Crystals that contain silver: band gaps

We calculated band gaps for 8 crystals that contain silver with HSEsol, using the unnamed plane-wave code, and put the results in the table below. For the structures, we started from ones relaxed with PBE. The mean atomic mass is fixed by the formula alone and isn't an output of the calculations.

| crystal | structure | band gap (eV) | mean atomic mass (u) |
|---|---|---|---|
| AgTcO4 | I4_1/a | 3.10 | 44.8 |
| CoAgO2 | P6_3/mmc | 2.51 | 49.7 |
| Ag2ReTcO8 | I-4 | 3.39 | 52.2 |
| AgReO4 | I4_1/a | 3.89 | 59.7 |
| Ag4SO | P-43m | 1.76 | 79.9 |
| Ag2S | Pn-3m | 2.53 | 82.6 |
| KIn2AgSe4 | I-4 | 1.33 | 86.6 |
| AgBiO2 | P4mm | 0.99 | 87.2 |

Mean atomic mass and band gap mostly pull in opposite directions in this table. One exception is AgReO4 against AgTcO4: AgReO4 has the higher mean atomic mass (59.7 u versus 44.8 u), but its band gap is larger, 3.89 eV versus 3.10 eV. Of all the crystals listed, AgReO4 comes out with the largest band gap, 3.89 eV, while AgBiO2 has the smallest, 0.99 eV.